### Calculated substitution energy, distance to the site's neighbours and change in volume per atom for point defects in crystals that contain platinum

For 12 point defects in crystals that contain platinum, the substitution energy, distance to the site's neighbours and change in volume per atom were computed at the rev-vdW-DF2 level in VASP 6.6.1 and are listed here.

```
crystal     crystal structure                      defect  substitution energy (eV)  mean distance to neighbours (Å)  change in volume (%)
PtSnSe2S2                P3m1   P-doped, cell of 24 atoms                      1.46                           2.5973                  -0.2
CrPtSe4                 P-3m1  Sb-doped, cell of 24 atoms                      0.87                           2.7583                   1.7
PtSnSe4                  P2/m  Sb-doped, cell of 24 atoms                      0.86                           2.8618                  -0.8
TiPtS4                  P-3m1  Ta-doped, cell of 24 atoms                      0.78                           2.4709                   1.1
Pt3Se4S2                 P3m1  Cl-doped, cell of 36 atoms                      0.38                           2.6123                   1.0
PtSn2Se5S                P3m1  As-doped, cell of 36 atoms                      0.38                           2.5422                  -0.4
PtTe                     R-3m  Br-doped, cell of 28 atoms                      0.24                           2.6559                  -0.3
PtSeS                    P3m1  Cl-doped, cell of 36 atoms                      0.23                           2.5700                   0.1
Pt3TeSe2S3                 Cm  In-doped, cell of 27 atoms                      0.23                           2.7294                   3.4
HfPtTe2S2                  Pm  Se-doped, cell of 24 atoms                      0.22                           2.6220                   0.9
ZrPt2Se6                P-3m1  Hf-doped, cell of 36 atoms                      0.09                           2.6799                   0.1
Pt2TeSeS2                P3m1  Sb-doped, cell of 24 atoms                     -0.19                           2.6745                   0.7
```

No clear trend linked the substitution energy to the change in volume per atom in this set of crystals. For the 3 crystals that contain tin, the mean substitution energy came to 0.90 eV, compared with 0.32 eV for the others. The highest substitution energy in the table was found for P-doped PtSnSe2S2, at 1.46 eV. The lowest substitution energy was that of Sb-doped Pt2TeSeS2, at -0.19 eV.

Defect energies are for neutral defects, with atoms exchanged with the pure elements.